I ran HSE06 calculations in VASP for 6 crystals that contain hydrogen. The table gives their minimum direct gaps. Before these calculations, the structures were relaxed with PBEsol. Unlike the other columns, the mean atomic mass is fixed by the formula.

| crystal | mean atomic mass (u) | minimum direct gap (eV) |
|---|---|---|
| LaYH2O4 (Pm) | 36.73 | 5.661 |
| LiSrH3 (cubic perovskite) | 19.52 | 3.895 |
| MgH2 (rutile) | 8.77 | 5.780 |
| CaH12I2O6 (P321) | 19.14 | 4.539 |
| SrAlGeH (P3m1) | 47.06 | 1.779 |
| RbH (rock salt) | 43.24 | 3.918 |

Crystals with a higher mean atomic mass mostly have a smaller minimum direct gap. It is a tendency, not a strict rule. Compare LaYH2O4 with LiSrH3. LaYH2O4 has the higher mean atomic mass of the two, 36.73 u against 19.52 u. Its minimum direct gap is still larger, 5.661 eV against 3.895 eV.